Crystals of space group P3m1: density of states near the Fermi level and formation energy

For 11 crystals of space group P3m1, we calculated density of states near the Fermi level and formation energy with LDA, using GPAW 26.7.0. The results are given in the following table.

| crystal | DOS within 0.2 eV of the Fermi level (states/eV per atom) | formation energy (eV/atom) |
|---|---|---|
| B2AsN | 0.047 | 0.003 |
| ZnCu3S4 | 0.601 | −0.431 |
| InB2As2P | 0.136 | 0.133 |
| InBP2 | 0.143 | 0.131 |
| TiWCN | 0.543 | −0.906 |
| Ge2Sn3C | 0.116 | 0.499 |
| SiGe2Sn | 0.063 | 0.092 |
| Ge2Se3S | 0.244 | −0.195 |
| HfTaNbC3 | 0.272 | −0.815 |
| Re2Se3S | 0.673 | −0.229 |
| NbVCN | 0.490 | −0.965 |

At the upper end of the formation energy column stands Ge2Sn3C with 0.499 eV/atom. At the lower end stands NbVCN with −0.965 eV/atom. There is a general tendency for the density of states near the Fermi level to be lower in crystals whose formation energy is higher. Not every pair follows the rule. For InB2As2P the formation energy is 0.133 eV/atom and for B2AsN it is 0.003 eV/atom, yet the density of states near the Fermi level of InB2As2P (0.136 states/eV per atom) is higher than that of B2AsN (0.047 states/eV per atom). A further exception appears for Re2Se3S and NbVCN. Here Re2Se3S has a higher formation energy, −0.229 eV/atom compared with −0.965 eV/atom, but a density of states near the Fermi level that is higher, 0.673 states/eV per atom compared with 0.490 states/eV per atom. Averaged over the 3 crystals that contain nitrogen, the formation energy is −0.623 eV/atom. For the remaining crystals the average is −0.102 eV/atom.

It should be kept in mind that these calculations do not establish whether each crystal can actually be made. Some are known only as computed structures.